Computed band gaps of crystals that contain oxygen

This table gives the band gaps of 9 crystals that contain oxygen. The values are results of calculations with r2SCAN in VASP 6.6.1. The geometries were not relaxed with the same method. They had been relaxed with PBEsol in advance. The mean atomic mass is not a result of the calculations. It follows directly from the formula.

| crystal | band gap (eV) | mean atomic mass (u) |
|---|---|---|
| Cd2SeO (R-3m) | 0.00 | 79.95 |
| Ba2In2O5 (I4/mmm) | 0.00 | 64.92 |
| AgNbO3 (P4/mbm) | 1.11 | 49.75 |
| WGeO5 (Amm2) | 0.00 | 48.07 |
| SrRuO3 (Cmcm) | 0.00 | 47.34 |
| CsInMo2O8 (P-3m1) | 4.62 | 47.30 |
| KCaZrNbO6 (F-43m) | 2.85 | 35.93 |
| ZrTiO4 (Pmc2_1) | 3.20 | 33.85 |
| K2Li8TaNbO10 (P1) | 4.54 | 25.80 |

On the whole, the band gap is smaller where the mean atomic mass is higher. This is a tendency, not a law. Compare AgNbO3 and SrRuO3. The mean atomic mass of AgNbO3 is higher, at 49.75 u against 47.34 u. Yet its band gap is larger: 1.11 eV against 0.00 eV.